For 7 films with (111) faces, the surface energy, mean nearest-neighbour distance and band gap given here were calculated with r2SCAN, using VASP 6.6.1.

```
crystal        crystal structure    film  surface energy (J/m²)  mean nearest-neighbour distance (Å)  band gap (eV)
Rb2SnCl6(111)              Fm-3m  17.5 Å                   0.08                               2.6886           3.18
CeO2(111)               fluorite   6.3 Å                   0.85                               2.3082           2.07
Cs2SeBr6(111)              Fm-3m   6.2 Å                   0.09                               2.8478           2.46
Cu3Pt(111)            Cu3Au type   6.4 Å                   1.61                               2.5703           0.00
Mg2Ge(111)          antifluorite  11.0 Å                   0.66                               2.7159           0.82
CdF2(111)               fluorite  12.5 Å                   0.48                               2.3410           3.86
Cu2O(111)                  Pn-3m   7.2 Å                   0.99                               1.8385           0.75
```

Cu3Pt(111) shows the highest surface energy in the table (1.61 J/m²), while the lowest belongs to Rb2SnCl6(111) (0.08 J/m²). Taken as a whole, the table shows a tendency for the band gap to be smaller in crystals whose surface energy is higher. For CeO2(111) (surface energy 0.85 J/m², band gap 2.07 eV) and Mg2Ge(111) (surface energy 0.66 J/m², band gap 0.82 eV), the tendency fails: the higher surface energy belongs to CeO2(111), yet its band gap is larger.